Calculated densities of states near the Fermi level of crystals that contain caesium

The following table gives the calculated densities of states near the Fermi level of 16 crystals that contain caesium. The calculations were carried out with r2SCAN in VASP. Prior to these calculations, the structures had been relaxed with PBE. The mean atomic mass is included for comparison. It is obtained from the formula rather than from the calculations. Not all of the crystals considered here are necessarily accessible in practice. Calculations of this kind do not decide that question, and some of the crystals exist only on paper.

```
crystal                     DOS within 0.2 eV of the Fermi level (states/eV per atom)  mean atomic mass (u)
CsMn2P2 (I4/mmm)                                                                  0.6                  60.9
Cs2InAuI6 (P4/mmm)                                                                0.1                 133.9
CsO2 (I4/mmm)                                                                     2.2                  55.0
CsLaAl2Ge2 (Pmm2)                                                                 0.5                  78.5
Cs2TaCl6 (Fm-3m)                                                                  1.0                  73.3
CsAgF3 (I4/mcm)                                                                   0.2                  59.6
Cs2AgF4 (I4/mmm)                                                                  0.5                  64.2
Cs2ZrAsP (Immm)                                                                   1.1                  92.6
Cs2TiWCl6 (P-3m1)                                                                 0.3                  71.0
Cs2TaBiS6 (Fm-3m)                                                                 0.8                  84.8
Cs2AuPtO6 (Fm-3m)                                                                 1.2                  75.4
CsSbP2 (Fd-3m)                                                                    0.9                  79.2
CsNaNbSe2 (P3m1)                                                                  0.5                  81.3
CsTlI3 (cubic perovskite)                                                         0.3                 143.6
CsTlBr3 (cubic perovskite)                                                        0.2                 115.4
Cs2Ba3Sr3 (R3m)                                                                   1.7                 117.6
```

When the entries are compared, no systematic connection is found between the density of states near the Fermi level and the mean atomic mass. Of all entries, the density of states near the Fermi level of CsO2 is the highest, with 2.2 states/eV per atom. The density of states near the Fermi level of Cs2InAuI6 is the lowest, with 0.1 states/eV per atom.